# Computed effective hole mass, mean nearest-neighbour distance and density for a set of crystals that contain silicon

For 15 crystals that contain silicon, the effective hole mass, mean nearest-neighbour distance and density were calculated with PBEsol, using GPAW. The results are gathered in the table below. Unlike the other columns, the mean atomic mass does not come from the calculations but from the formula of each crystal.

| crystal | structure | hole mass (mₑ) | mean nearest-neighbour distance (Å) | mean atomic mass (u) | density (g/cm³) |
|---|---|---|---|---|---|
| TiSi2O6 | C222 | 2.1 | 1.650 | 22 | 2.3 |
| HfSi2Ge2SnN8 | P1 | 2.0 | 1.807 | 44 | 6.2 |
| MgZn2Al2Si3N8 | Pm | 1.0 | 1.812 | 25 | 4.0 |
| HfSiO4 | I-4m2 | 5.2 | 1.837 | 45 | 6.6 |
| HfSi2GeO8 | Pm | 1.6 | 1.844 | 36 | 6.4 |
| Ti3SiO8 | C2/m | 2.2 | 1.855 | 25 | 4.3 |
| Si4Ge3SnC8 | R3m | 0.5 | 1.917 | 34 | 4.9 |
| HfTiSi2C4 | P3m1 | 2.0 | 1.950 | 41 | 5.6 |
| ZnCuAgSiS4 | I-4 | 0.5 | 2.236 | 49 | 4.3 |
| Si13Ge | Cm | 0.2 | 2.357 | 31 | 2.6 |
| Si3Ge2 | Cm | 0.2 | 2.375 | 46 | 3.6 |
| SiGe2 | P3m1 | 0.1 | 2.412 | 58 | 4.4 |
| MgCdSi2As4 | I-4 | 0.2 | 2.428 | 62 | 4.3 |
| Ti4PdPt3Si3Sn | R3m | 0.8 | 2.531 | 91 | 8.7 |
| Cs2SiP2 | Ibam | 0.7 | 2.752 | 71 | 3.7 |

The effective hole mass ranges from 0.1 mₑ for SiGe2 to 5.2 mₑ for HfSiO4. There is a tendency in the table for the effective hole mass to be smaller where the mean nearest-neighbour distance is larger. Ti4PdPt3Si3Sn and Si13Ge are one example that goes against this tendency. Ti4PdPt3Si3Sn has the larger mean nearest-neighbour distance (2.531 Å against 2.357 Å), but its effective hole mass is larger: 0.8 mₑ against 0.2 mₑ. Among the crystals, 4 contain oxygen. Their mean effective hole mass is 2.8 mₑ, against 0.7 mₑ for the other crystals. MgZn2Al2Si3N8 and HfSiO4 have nearly the same mean nearest-neighbour distance (1.812 Å and 1.837 Å), but clearly different effective hole masses: 1.0 mₑ and 5.2 mₑ.